### Calculated elastic constant C44, elastic constant C33 and Debye temperature for crystals that contain molybdenum

Using MACE and MACE-MPA-0, the elastic constant C44, elastic constant C33 and Debye temperature were calculated for 11 crystals that contain molybdenum. The results are tabulated below.

```
crystal     structure  C44 (GPa)  C33 (GPa)  elastic Debye temperature (K)
Hf2MoN3        I4/mmm       72.0      538.3                         449.97
Ta2Mo2CN        I-4m2       72.5      194.2                         347.51
TaMoC2          P-6m2       65.8      686.9                         474.87
TiCu2AgMo        I4mm       68.2      151.2                         291.48
Al4NiRhMo2       R-3m       33.0      307.3                         385.63
CoCu2Mo          P4mm       97.3      166.1                         332.84
TaAlW4Mo2      P4/mmm       91.2      396.0                         335.09
NbVMo2         P4/mmm       33.0      415.6                         359.45
Nb2Co8CuMo      P-4m2       86.8      290.2                         420.80
Cu7Mo6           R-3m       73.5      390.3                         402.16
Ru4WMo3         P-6m2       71.4      470.6                         357.72
```

Of all entries, TaMoC2 shows the highest Debye temperature (474.87 K). At the other end stands TiCu2AgMo, with 291.48 K. The elastic constants C33 and Debye temperatures broadly follow each other: where the elastic constant C33 is higher, the Debye temperature is mostly higher too. One departure concerns Ru4WMo3 and Nb2Co8CuMo. The elastic constant C33 is 470.6 GPa for Ru4WMo3 and 290.2 GPa for Nb2Co8CuMo, while the Debye temperature is 357.72 K and 420.80 K respectively, so the Debye temperature of Ru4WMo3 is lower despite the higher elastic constant C33.